Table of volume per atom and minimum direct gap for crystals that contain titanium

We list 7 crystals that contain titanium in the table below. Each row shows the volume per atom and minimum direct gap of one crystal. These values were computed with PBEsol in VASP 6.6.1.

| crystal | structure | volume per atom (Å³) | minimum direct gap (eV) |
|---|---|---|---|
| ZrTiSe4 | P2_1/m | 21.2 | 0.2 |
| Hf3TiS8 | I-42m | 19.5 | 0.6 |
| La2TiZnO6 | Fm-3m | 12.0 | 2.6 |
| TiFe2PbO6 | R3 | 11.2 | 0.8 |
| TiSn3O8 | I-42m | 11.0 | 2.0 |
| ZrTiGe2O8 | Immm | 10.5 | 1.4 |
| Li8TiO6 | P6_3cm | 9.5 | 4.2 |

In most cases, the crystal with the larger volume per atom has the smaller minimum direct gap. La2TiZnO6 and ZrTiGe2O8 go against this tendency. The volume per atom of La2TiZnO6 is larger, at 12.0 Å³ against 10.5 Å³. Yet its minimum direct gap is larger, at 2.6 eV against 1.4 eV. No crystal in the table has a minimum direct gap above that of Li8TiO6, which is 4.2 eV. None has a minimum direct gap below that of ZrTiSe4, which is 0.2 eV. The calculations do not settle whether all of these crystals can be made. Some of them are purely hypothetical.